For 9 crystals of four elements, the table gives the shear modulus, minimum optical phonon frequency and volume per atom as obtained from MACE-MPA-0 calculations carried out with MACE 0.3.16. The mean atomic mass is simply obtained from the formula, whereas the other values come from the calculations.

```json
[
  {"crystal": "GaInCdTe4", "structure": "P222", "shear modulus (GPa)": 13, "min. optical phonon at Γ (cm⁻¹)": 40, "volume per atom (Å³)": 35.7, "mean atomic mass (u)": 115.3},
  {"crystal": "NiAu2PtSi4", "structure": "Pm", "shear modulus (GPa)": 25, "min. optical phonon at Γ (cm⁻¹)": 34, "volume per atom (Å³)": 16.6, "mean atomic mass (u)": 95.0},
  {"crystal": "TiNbTe2Se2", "structure": "Pm", "shear modulus (GPa)": 15, "min. optical phonon at Γ (cm⁻¹)": 75, "volume per atom (Å³)": 27.2, "mean atomic mass (u)": 92.3},
  {"crystal": "Hf5NbC2N4", "structure": "P-3m1", "shear modulus (GPa)": 152, "min. optical phonon at Γ (cm⁻¹)": 66, "volume per atom (Å³)": 11.7, "mean atomic mass (u)": 88.8},
  {"crystal": "CoPd6PtSi8", "structure": "Pm", "shear modulus (GPa)": 64, "min. optical phonon at Γ (cm⁻¹)": 64, "volume per atom (Å³)": 14.4, "mean atomic mass (u)": 69.8},
  {"crystal": "Al3InSbAs3", "structure": "Cm", "shear modulus (GPa)": 28, "min. optical phonon at Γ (cm⁻¹)": 70, "volume per atom (Å³)": 26.2, "mean atomic mass (u)": 67.8},
  {"crystal": "ZrHfTi2N4", "structure": "P4/mmm", "shear modulus (GPa)": 130, "min. optical phonon at Γ (cm⁻¹)": 96, "volume per atom (Å³)": 10.9, "mean atomic mass (u)": 52.7},
  {"crystal": "LaScRu2O6", "structure": "R3", "shear modulus (GPa)": 33, "min. optical phonon at Γ (cm⁻¹)": 100, "volume per atom (Å³)": 12.4, "mean atomic mass (u)": 48.2},
  {"crystal": "CoNiRu2Si8", "structure": "C2/m", "shear modulus (GPa)": 48, "min. optical phonon at Γ (cm⁻¹)": 86, "volume per atom (Å³)": 14.1, "mean atomic mass (u)": 45.4}
]
```

The highest shear modulus in the table belongs to Hf5NbC2N4 (152 GPa), the lowest to GaInCdTe4 (13 GPa). As a rule, though not always, a crystal with a larger volume per atom has a lower shear modulus. CoPd6PtSi8 and LaScRu2O6 show that the rule can fail. The volume per atom is larger for CoPd6PtSi8 (14.4 Å³) than for LaScRu2O6 (12.4 Å³), whereas the shear modulus is higher for CoPd6PtSi8 (64 GPa) than for LaScRu2O6 (33 GPa).